Crystals that contain nitrogen: density of states near the Fermi level and Fermi velocity

The table below lists the density of states near the Fermi level and Fermi velocity of 12 crystals that contain nitrogen, all calculated with PBE in GPAW 26.7.0. Before these calculations, all structures had been relaxed with PBEsol.

| crystal | DOS within 0.2 eV of the Fermi level (states/eV per atom) | mean Fermi velocity (×10⁵ m/s) |
|---|---|---|
| TaNbN2 (P-6m2) | 0.19 | 4.6 |
| TaNbCN (P3m1) | 0.60 | 3.3 |
| Ni2NCl (P-4m2) | 0.51 | 1.4 |
| HfTaN2 (R3m) | 0.43 | 5.2 |
| TaNbCN (R3m) | 0.30 | 7.9 |
| VMoN2 (Pmm2) | 0.47 | 3.9 |
| HfWN2 (P3m1) | 0.25 | 2.3 |
| ZrCrCN (P4/mmm) | 0.45 | 4.0 |
| CrWN2 (P3m1) | 0.46 | 2.8 |
| CdSnN2 (R3m) | 0.16 | 1.9 |
| HfTiN2 (R3m) | 0.38 | 4.8 |
| NbRuN2 (Pmm2) | 0.50 | 3.5 |

Comparing the Fermi velocity with the density of states near the Fermi level row by row, no consistent pattern shows up.